# Computed work function and surface energy of films with (11-20) faces

The table that follows gives calculated values of work function and surface energy for 17 films with (11-20) faces. All calculations were run in Quantum ESPRESSO with LDA.

| crystal | crystal structure | film | work function (eV) | surface energy (J/m²) |
|---|---|---|---|---|
| WMo2C3(11-20) | P-6m2 | 5.8 Å | 4.699 | 4.082 |
| HfTiC2(11-20) | R-3m | 9.4 Å | 3.916 | 4.012 |
| CoIrRu(11-20) | P3m1 | 3.9 Å | 4.883 | 3.313 |
| CoIr(11-20) | R-3m | 6.5 Å | 4.983 | 3.267 |
| HfNbN2(11-20) | P-3m1 | 7.5 Å | 4.228 | 3.020 |
| ZrMoCN(11-20) | P3m1 | 7.5 Å | 3.973 | 3.014 |
| SiC(11-20) | R-3m | 7.7 Å | 5.070 | 2.794 |
| TaNbC2(11-20) | P-6m2 | 9.2 Å | 4.394 | 2.650 |
| CoPdO2(11-20) | R-3m | 8.4 Å | 4.964 | 2.059 |
| Co2NiSi6(11-20) | P-3m1 | 7.5 Å | 5.235 | 1.967 |
| ZnCu3(11-20) | R-3m | 6.4 Å | 4.728 | 1.886 |
| RuWN2(11-20) | P3m1 | 5.6 Å | 4.597 | 1.867 |
| Y3C2Br(11-20) | P-3m1 | 5.4 Å | 3.131 | 1.838 |
| TaWN2(11-20) | P3m1 | 6.0 Å | 4.161 | 1.676 |
| Al5Ni2(11-20) | R-3m | 7.0 Å | 4.455 | 1.528 |
| ScCoTeSe(11-20) | P3m1 | 3.7 Å | 4.687 | 0.682 |
| CrAgTeSe(11-20) | R3m | 3.8 Å | 4.848 | 0.485 |

Across these crystals, work function and surface energy appear to vary independently of one another. Taken together, the 5 crystals that contain cobalt reach a mean work function of 4.950 eV. For the remaining crystals the mean is 4.350 eV.

The crystals RuWN2(11-20) and Y3C2Br(11-20) have nearly the same surface energy (1.867 J/m² and 1.838 J/m²), yet they differ clearly in work function, with 4.597 eV and 3.131 eV. No crystal in the table exceeds Co2NiSi6(11-20) in work function (5.235 eV), and none falls below Y3C2Br(11-20) (3.131 eV).